## Lattice parameter c, mean nearest-neighbour distance and band gap of crystals of space group I4/mmm that contain nitrogen

The lattice parameter c, mean nearest-neighbour distance and band gap shown here for 7 crystals of space group I4/mmm that contain nitrogen were not measured but calculated, with WC as implemented in SIESTA 5.4.2. Unlike the other columns, the mean atomic mass was derived from the formula of each crystal rather than calculated.

```
crystal  mean atomic mass (u)    c (Å)  mean nearest-neighbour distance (Å)  band gap (eV)
Sc2InN3                 41.13  13.7131                               2.2176          0.467
YSc2N3                  36.81  13.8148                               2.2169          0.000
Sc2GaN3                 33.61  13.2100                               2.1694          0.347
Sc2AlN3                 26.49  13.0031                               2.1037          0.173
Zr2N2O                  45.29  11.0600                               2.0386          1.497
Hf2N2O                  80.20  10.8639                               2.0164          1.819
Sc2BN3                  23.79  11.4456                               1.6904          0.000
```

Crystals with a larger lattice parameter c generally also had a larger mean nearest-neighbour distance. An exception to this tendency was YSc2N3: its lattice parameter c was larger than that of Sc2InN3 (13.8148 Å against 13.7131 Å), yet its mean nearest-neighbour distance was smaller (2.2169 Å against 2.2176 Å). Of the crystals in the table, YSc2N3 had the largest lattice parameter c, at 13.8148 Å, and Hf2N2O the smallest, at 10.8639 Å. For the series Sc2BN3 11.4456 Å, Sc2AlN3 13.0031 Å, Sc2GaN3 13.2100 Å, Sc2InN3 13.7131 Å, which differed only in one element taken from successive periods of the same group, the lattice parameter c increased each time.